Listed below are the electron affinity, minimum direct gap and ionisation energy of 8 sheets that contain sulfur, as calculated in GPAW with PBEsol. Prior to these calculations, the crystal structures were relaxed with r2SCAN+D3(BJ).

```
crystal      form  electron affinity (eV)  minimum direct gap (eV)  ionisation energy (eV)
HfTiS4   2 layers                     5.8                    0.324                     6.1
HfSeS    5 layers                     5.2                    0.557                     5.8
TiSn2S6  2 layers                     5.9                    0.883                     6.4
HfS3     3 layers                     4.9                    1.004                     5.9
InS      2 layers                     4.8                    1.372                     6.1
Hf2SnS6  2 layers                     5.6                    1.475                     6.6
WMoSe3S  2 layers                     3.8                    1.544                     4.9
HfS2     3 layers                     5.3                    1.824                     6.4
```

Of the crystals in the table, TiSn2S6 has the largest electron affinity (5.9 eV) and WMoSe3S the smallest (3.8 eV). In most cases, a higher ionisation energy is accompanied by a larger electron affinity. InS departs from this tendency: its ionisation energy is higher than that of HfSeS (6.1 eV against 5.8 eV), yet its electron affinity is smaller (4.8 eV against 5.2 eV).